**Density of states near the Fermi level and work function computed for films that contain molybdenum**

This table contains calculated values of the density of states near the Fermi level and work function for 6 films that contain molybdenum. The calculations were made with PBEsol in GPAW with local orbitals. Relaxation of the crystal structures had been carried out with r2SCAN in advance.

| crystal | crystal structure | film | DOS within 0.2 eV of the Fermi level (states/eV per atom) | work function (eV) |
|---|---|---|---|---|
| MoSiGe(010) | Fdd2 | 4.4 Å | 0.801 | 4.5 |
| WMoSi3Ge(010) | Amm2 | 6.8 Å | 0.743 | 4.4 |
| Nb2MoSi6(001) | C222 | 13.1 Å | 0.572 | 4.0 |
| W2MoSi4Ge2(010) | C2/m | 9.1 Å | 0.494 | 4.5 |
| LiMoC2(11-20) | R-3m | 4.6 Å | 0.485 | 4.8 |
| MoAsP(010) | Cmc2_1 | 22.9 Å | 0.270 | 4.8 |

- Among the crystals listed, the density of states near the Fermi level is highest for MoSiGe(010) at 0.801 states/eV per atom and lowest for MoAsP(010) at 0.270 states/eV per atom.
- Where the work function is larger, the density of states near the Fermi level is usually lower.
- An exception is MoSiGe(010): its work function is larger than that of Nb2MoSi6(001) (4.5 eV against 4.0 eV), yet its density of states near the Fermi level is higher (0.801 states/eV per atom against 0.572 states/eV per atom).
- Averaged over the 3 crystals that contain germanium, the density of states near the Fermi level is 0.679 states/eV per atom. Over the other crystals it is 0.442 states/eV per atom.